### Computed density, band gap and mean nearest-neighbour distance for crystals of space group I-42m

Table 1 lists the density, band gap and mean nearest-neighbour distance of 8 crystals of space group I-42m. I calculated all values with AM05 in SIESTA 5.4.2. Measured band gaps are usually larger than those calculated with AM05.

\begin{tabular}{lrrr}
\hline
crystal & density (g/cm³) & band gap (eV) & mean nearest-neighbour distance (Å) \\
\hline
AlCd2CuTe4 & 5.60 & 0.9 & 2.65 \\
Cu2HgPbTe4 & 6.92 & 0.0 & 2.66 \\
GaInCu2Se4 & 5.52 & 0.0 & 2.45 \\
GaIn3Te4 & 6.20 & 0.0 & 2.90 \\
Cu3SbS4 & 4.71 & 0.0 & 2.30 \\
LiAlCd2Te4 & 4.97 & 1.7 & 2.69 \\
AlCd2AuTe4 & 6.21 & 0.5 & 2.70 \\
Zn2GeO4 & 4.81 & 2.1 & 1.84 \\
\hline
\end{tabular}

At 6.92 g/cm³, the density of Cu2HgPbTe4 is the highest in the table. The lowest density, 4.71 g/cm³, belongs to Cu3SbS4. The mean nearest-neighbour distance and the density broadly go together in this table. A larger mean nearest-neighbour distance usually comes with a higher density. This does not hold for GaIn3Te4 and Cu2HgPbTe4. Although GaIn3Te4 has the larger mean nearest-neighbour distance (2.90 Å against 2.66 Å), its density (6.20 g/cm³) is lower than that of Cu2HgPbTe4 (6.92 g/cm³).